### The bulk modulus, transverse speed of sound and volume per atom of crystals of space group P4/mmm

The bulk modulus, transverse speed of sound and volume per atom of 15 crystals of space group P4/mmm are listed below. They were computed with SevenNet 0.13.0, using SevenNet-l3i5.

| crystal | bulk modulus (GPa) | transverse speed of sound (km/s) | volume per atom (Å³) |
|---|---|---|---|
| HfVCN | 301 | 3.982 | 10.853 |
| ZrVC2 | 234 | 5.029 | 11.280 |
| Al2Ni9Ge | 195 | 3.045 | 11.285 |
| RbLiTa2O6 | 191 | 3.786 | 12.960 |
| Ca3HgO4 | 104 | 3.150 | 14.422 |
| BaCaZr2O6 | 152 | 3.744 | 14.909 |
| Ba3ZrHf2O9 | 155 | 3.580 | 15.038 |
| Ba2YNbO6 | 128 | 3.518 | 15.837 |
| Ba2NbBiO6 | 106 | 2.861 | 16.388 |
| TaNb4Mo5 | 222 | 2.094 | 17.043 |
| CsLaBi2O7 | 58 | 1.961 | 18.149 |
| Ca6SiGeO2 | 70 | 3.598 | 21.167 |
| CaCuSe2 | 48 | 1.699 | 23.152 |
| CdPbSeS | 57 | 1.950 | 25.643 |
| Ba3MgP2O | 34 | 1.975 | 32.668 |

The bulk modulus ranges from 34 GPa for Ba3MgP2O to 301 GPa for HfVCN. Crystals with a larger volume per atom mostly have a lower bulk modulus. There are exceptions. The tendency fails for TaNb4Mo5 and Ca3HgO4. Of the two, TaNb4Mo5 has the larger volume per atom, with 17.043 Å³ against 14.422 Å³. But the bulk modulus of TaNb4Mo5 is higher: 222 GPa against 104 GPa.